For 8 crystals that contain gallium, the table gives the band gap and mean nearest-neighbour distance as calculated with r2SCAN-L in VASP. The mean atomic mass is not a result of the calculations but follows from the formula.

\begin{tabular}{lrrrr}
\hline
crystal & structure & band gap (eV) & mean atomic mass (u) & mean nearest-neighbour distance (Å) \\
\hline
GaInAg2TeSe3 & P1 & 0.474 & 95.6 & 2.5415 \\
Ga2CdPbAs4 & I-42m & 0.000 & 94.8 & 2.5394 \\
AlGaCu2Te4 & I-4 & 0.871 & 91.8 & 2.5986 \\
Ga2Ag2TeSe3 & C2 & 0.636 & 90.0 & 2.5173 \\
Ga2Ru & Fddd & 0.219 & 80.2 & 2.5679 \\
GaSe & I4/mmm & 0.000 & 74.3 & 2.4765 \\
GaSbN2 & R-3m & 0.000 & 54.9 & 2.2591 \\
GaN & wurtzite & 1.950 & 41.9 & 1.9535 \\
\hline
\end{tabular}

The mean nearest-neighbour distance ranges from 1.9535 Å for GaN to 2.5986 Å for AlGaCu2Te4. On the whole, the mean atomic mass rises with the mean nearest-neighbour distance, though not in every case. The tendency does not hold for AlGaCu2Te4 and GaInAg2TeSe3: the mean nearest-neighbour distance of AlGaCu2Te4 is larger (2.5986 Å against 2.5415 Å), but its mean atomic mass, 91.8 u, is lower than that of GaInAg2TeSe3, 95.6 u.